**Table of volume per atom, maximum zone-centre phonon frequency without LO shift and density for crystals that contain nitrogen**

We calculated the volume per atom, maximum zone-centre phonon frequency without LO shift and density of 7 crystals that contain nitrogen. The method was r2SCAN+D3(BJ)-ATM, and the program was the unnamed code. The results are in the table.

```
crystal          volume per atom (Å³)  max. phonon at Γ, no LO shift (cm⁻¹)  density (g/cm³)
ScIn5N6 (P31m)                 15.276                                 598.5              6.4
Sc3InN4 (Pmm2)                 13.618                                 616.2              4.7
AlCdNO (Pmc2_1)                12.654                                 749.8              5.6
Ga3InN4 (Pm)                   12.277                                 710.2              6.4
MgGeN2 (I-42d)                 11.644                                 760.6              4.5
Ge3Sn3N8 (Imm2)                11.499                                 847.6              7.1
ScBN2 (R-3m)                    8.299                                 760.1              4.2
```

Of all the crystals, Ge3Sn3N8 reached the highest maximum zone-centre phonon frequency without LO shift: 847.6 cm⁻¹. ScIn5N6 had the lowest maximum zone-centre phonon frequency without LO shift: 598.5 cm⁻¹. Maximum zone-centre phonon frequency without LO shift and volume per atom tended to move in opposite directions. A higher maximum zone-centre phonon frequency without LO shift usually came with a smaller volume per atom. The tendency failed for AlCdNO and Ga3InN4. AlCdNO had a higher maximum zone-centre phonon frequency without LO shift (749.8 cm⁻¹ against 710.2 cm⁻¹). But its volume per atom of 12.654 Å³ was larger than the 12.277 Å³ of Ga3InN4. MgGeN2 and ScBN2 had nearly the same maximum zone-centre phonon frequency without LO shift, 760.6 cm⁻¹ and 760.1 cm⁻¹. Their volume per atom differed clearly: 11.644 Å³ against 8.299 Å³.